For 8 crystals that contain magnesium I calculated the shear modulus, elastic constant C12, maximum zone-centre phonon frequency without LO shift and elastic constant C11 with PET-OMat-S, using UPET, and collected the results in the table below.

| crystal | structure | shear modulus (GPa) | C12 (GPa) | max. phonon at Γ, no LO shift (cm⁻¹) | C11 (GPa) |
|---|---|---|---|---|---|
| MgHg5Te3Se3 | P3m1 | 13 | 30.44 | 230.45 | 55.5 |
| LaMgAlAu | F-43m | 14 | 50.97 | 211.60 | 79.5 |
| MgHg3SeS3 | R3m | 16 | 39.03 | 330.37 | 72.0 |
| MgCdS2 | P3m1 | 18 | 45.16 | 316.13 | 79.3 |
| Mg3Ni | Cu3Au type | 27 | 55.90 | 331.24 | 72.4 |
| NaMgGa2Ge2 | P3m1 | 9 | 64.08 | 191.63 | 66.2 |
| Mg2Zn5Te6S | R3m | 17 | 28.80 | 292.66 | 65.9 |
| Mg5SeS4 | R3m | 18 | 43.48 | 395.71 | 78.0 |

If you sort by maximum zone-centre phonon frequency without LO shift, Mg5SeS4 comes out on top with 395.71 cm⁻¹ and NaMgGa2Ge2 at the bottom with 191.63 cm⁻¹. There is a general tendency for the maximum zone-centre phonon frequency without LO shift to be higher when the shear modulus is higher, but it is a tendency, not a strict rule. For LaMgAlAu and MgHg5Te3Se3, the shear modulus is 14 GPa and 13 GPa, and the maximum zone-centre phonon frequency without LO shift is 211.60 cm⁻¹ and 230.45 cm⁻¹. Here the crystal with the higher shear modulus has the lower maximum zone-centre phonon frequency without LO shift, against the tendency.